# Table: band gaps, crystals that contain tin

Calculated band gaps for 16 crystals that contain tin (PBE0, the unnamed code). All crystal structures had first been relaxed with PBEsol. The mean atomic mass needs no calculation beyond the formula.

```
crystal            band gap (eV)  mean atomic mass (u)
Ti2GeSnO8 (Immm)             4.0                  34.6
Si2SnC3 (Imm2)               2.6                  35.2
SrSc2SnO6 (R32)              3.5                  39.2
Sr2MnSnO6 (P-3m1)            4.7                  44.5
Si2SnC (P31m)                1.5                  46.7
ZrTiSn2O6 (R3m)              3.9                  47.3
HfSiSn2O8 (P3m1)             5.4                  47.7
Zr2TiSn3O9 (Amm2)            3.8                  48.7
KLaSn2O6 (P4/mmm)            3.9                  51.1
Ba2TiSnO6 (Pmm2)             4.4                  53.7
Si5GeSn2 (R3m)               1.0                  56.3
ZnCdSn2O4 (Pmm2)             2.5                  59.9
HfSnO4 (P4/mmm)              3.0                  60.2
Lu2Sn2O7 (Fd-3m)             5.1                  63.6
Hf3SnO8 (Amm2)               5.3                  65.2
Si2Ge3Sn (Imm2)              1.4                  65.5
```

Of all entries, HfSiSn2O8 shows the largest band gap (5.4 eV) and Si5GeSn2 the smallest (1.0 eV). Between the mean atomic mass and the band gap there is no clear connection in this set.